**Mean nearest-neighbour distances for a set of crystals of space group P-1**

The mean nearest-neighbour distances of 18 crystals of space group P-1 are listed below. They were computed with UPET, using PET-MAD-S 1.6. The mean atomic mass is not a result of the calculations. It follows from the formula.

| crystal | mean atomic mass (u) | mean nearest-neighbour distance (Å) |
|---|---|---|
| V2O5 | 26 | 1.663 |
| Al2SiO5 | 20 | 1.717 |
| LuV4AgO12 | 38 | 1.761 |
| TaVCdO6 | 49 | 1.832 |
| HfWSiGeO8 | 49 | 1.842 |
| HfSiGeSnO8 | 44 | 1.858 |
| ZrHfSiGeO8 | 42 | 1.863 |
| RbKAs2F12 | 31 | 1.886 |
| TiNbSbO6 | 40 | 1.896 |
| CsKAs2F12 | 34 | 1.896 |
| AgPbF6 | 54 | 2.069 |
| La4LuSc3O12 | 53 | 2.161 |
| TaVSe5 | 90 | 2.431 |
| AlCu | 45 | 2.445 |
| TaNbMo2As4 | 96 | 2.547 |
| TaNbW2Si8 | 72 | 2.626 |
| RbCdGeAs2 | 84 | 2.694 |
| HfPt8Mo | 184 | 2.758 |

- The mean nearest-neighbour distance and the mean atomic mass tend to rise together. Where the mean nearest-neighbour distance is larger, the mean atomic mass is mostly higher too.
- CsKAs2F12 does not fit the pattern when set beside TaVCdO6. Its mean nearest-neighbour distance is larger (1.896 Å against 1.832 Å). Its mean atomic mass is lower (34 u against 49 u).
- The mean nearest-neighbour distance is largest for HfPt8Mo, with 2.758 Å. It is smallest for V2O5, with 1.663 Å.

Whether each crystal can be made is not settled by such calculations. Some of them exist only on paper.